Oxygen vacancies compared by gap between filled and empty levels and maximum shift of a host atom

Using the unnamed code with r2SCAN, gap between filled and empty levels and maximum shift of a host atom were calculated for 9 oxygen vacancies. The table gives the results.

| crystal | crystal structure | defect | gap between filled and empty levels (eV) | max. shift of a host atom (Å) |
|---|---|---|---|---|
| Sc2O3 | C2/m | O vacancy (site 1 of 5), cell of 44 atoms | 1.0 | 0.065 |
| ZrO2 | Pca2_1 | O vacancy (4-fold site), cell of 23 atoms | 1.4 | 0.079 |
| Zr2HfTiO8 | C222 | O vacancy (next to 1 Hf, 1 Ti and 1 Zr), cell of 35 atoms | 0.5 | 0.102 |
| Ga4InCu3O8 | Pmm2 | O vacancy (site 4 of 4), cell of 31 atoms | 0.0 | 0.173 |
| Mg6NiO8 | Fm-3m | O vacancy (5-fold site), cell of 59 atoms | 0.3 | 0.231 |
| MgZnO2 | P-4m2 | O vacancy, cell of 31 atoms | 2.6 | 0.250 |
| ZnCdSn2O6 | R3 | O vacancy (4-fold site), cell of 39 atoms | 1.6 | 0.273 |
| CaHf2PbO6 | Imm2 | O vacancy (site 1 of 3), cell of 39 atoms | 1.4 | 0.351 |
| Mg2V2O7 | C2/m | O vacancy (4-fold site), cell of 32 atoms | 0.3 | 0.619 |

Plotted against each other, maximum shift of a host atom and gap between filled and empty levels show no clear pattern for these crystals. At 0.619 Å, the maximum shift of a host atom of the O vacancy in Mg2V2O7 is the largest in the set, while the O vacancy in Sc2O3 sits at the bottom with 0.065 Å. Averaged over the 3 crystals that contain magnesium, the maximum shift of a host atom is 0.367 Å, against 0.174 Å for the rest.